# Calculated values of Drude plasma energy, product of resistivity and mean free path, density of states near the Fermi level and elastic constant C13 across crystals of space group P6/mmm

This table summarises the Drude plasma energy, product of resistivity and mean free path, density of states near the Fermi level and elastic constant C13 of 7 crystals of space group P6/mmm. Each value comes from a PBEsol calculation run in Quantum ESPRESSO 7.5.

| crystal | Drude plasma energy (eV) | resistivity × mean free path (×10⁻¹⁶ Ω m²) | DOS within 0.2 eV of the Fermi level (states/eV per atom) | C13 (GPa) |
|---|---|---|---|---|
| LaGa2 | 3.94 | 16.9 | 0.55 | 40.4 |
| ZrB2 | 4.47 | 22.7 | 0.10 | 128.6 |
| YB2 | 5.28 | 11.2 | 0.33 | 86.3 |
| VB2 | 6.13 | 7.2 | 0.39 | 132.4 |
| HfB2 | 4.74 | 21.7 | 0.10 | 132.3 |
| LaHg2 | 5.10 | 11.8 | 0.69 | 44.4 |
| LaCu2 | 5.27 | 11.0 | 0.60 | 58.8 |

In terms of elastic constant C13, the extremes are VB2 (132.4 GPa) and LaGa2 (40.4 GPa). There is a broad tendency for a higher elastic constant C13 to go with a lower density of states near the Fermi level. The tendency does not hold for VB2 and ZrB2. The elastic constant C13 is 132.4 GPa for VB2 and 128.6 GPa for ZrB2, while the density of states near the Fermi level is 0.39 states/eV per atom and 0.10 states/eV per atom respectively, so the density of states near the Fermi level of VB2 is higher.